# Table of mean nearest-neighbour distance and band gap for crystals that contain oxygen

The table below lists 13 crystals that contain oxygen. For each crystal it gives the mean nearest-neighbour distance and band gap. All values were calculated with PBEsol in Quantum ESPRESSO. Calculations like these cannot tell us whether every one of these crystals can be made. Some of them exist only on paper.

| crystal | structure | mean nearest-neighbour distance (Å) | band gap (eV) |
|---|---|---|---|
| NaO2 | rutile | 1.622 | 0.000 |
| TiO2 | P3_121 | 1.807 | 3.433 |
| Mn2O3 | R-3c | 1.944 | 0.000 |
| Mg2Ti3O8 | P6_3mc | 1.946 | 2.801 |
| NaNb2CuO6 | R3 | 1.959 | 0.864 |
| Ga2NiSnO6 | P-6m2 | 1.960 | 0.000 |
| ZnAlGa3CdO8 | R3m | 1.966 | 2.272 |
| YVPb2O6 | Amm2 | 1.978 | 2.356 |
| MgO | zinc blende | 1.981 | 3.508 |
| NaLi7O4 | P-43m | 2.020 | 4.524 |
| Ba2TiMoO6 | Fm-3m | 2.160 | 0.000 |
| Sr2LaNbO6 | P4/mmm | 2.240 | 0.000 |
| SrCaO2 | P4/nmm | 2.386 | 3.324 |

The mean nearest-neighbour distance and the band gap do not follow each other in any clear way. Knowing one does not tell you the other in this table.